Formation energy, static permittivity and minimum optical phonon frequency across crystals of three elements

Here are 17 crystals of three elements with their formation energy, static permittivity and minimum optical phonon frequency. The values come from PBE calculations run in the unnamed plane-wave code.

```
crystal                    formation energy (eV/atom)  static relative permittivity  min. optical phonon at Γ (cm⁻¹)
Cs2RbBr3 (I4/mmm)                              −1.860                          6.39                             22.9
MgCdTe2 (Cm)                                   −0.667                          9.71                             29.3
Cs2RbF3 (I4/mmm)                               −2.635                         10.74                             37.6
Ca3PbF8 (P4/mmm)                               −3.520                         12.12                             58.8
YAlP2 (P3m1)                                   −0.745                         12.28                             60.0
Sc2AlN3 (Immm)                                 −1.561                        163.18                             63.7
ScPS4 (I-4)                                    −0.795                          9.30                             66.5
Sc2GaN3 (Immm)                                 −1.206                        122.40                             69.6
Zn2SeS (P-4m2)                                 −0.756                         10.12                             78.2
Si7SnC8 (R3m)                                  −0.062                         10.96                             78.6
LiAgF2 (R-3m)                                  −1.954                          8.54                             88.8
AlInP2 (P-4m2)                                 −0.425                         12.15                            101.3
BaLiF3 (cubic perovskite)                      −3.490                         19.28                            107.7
SiGe5N8 (Pm)                                   −0.166                          9.89                            108.5
Si5GeN8 (Pm)                                   −0.873                          8.51                            152.5
Li2PdO2 (Immm)                                 −1.365                         12.48                            205.3
GeSnC14 (P-4m2)                                 1.016                          7.91                            219.0
```

The highest static permittivity here belongs to Sc2AlN3, at 163.18. The lowest static permittivity belongs to Cs2RbBr3, at 6.39. There's no clear trend linking the static permittivity to the formation energy among these crystals. Split the table by whether the crystals contain scandium: the 3 that do average 98.29 in static permittivity, the others 10.79.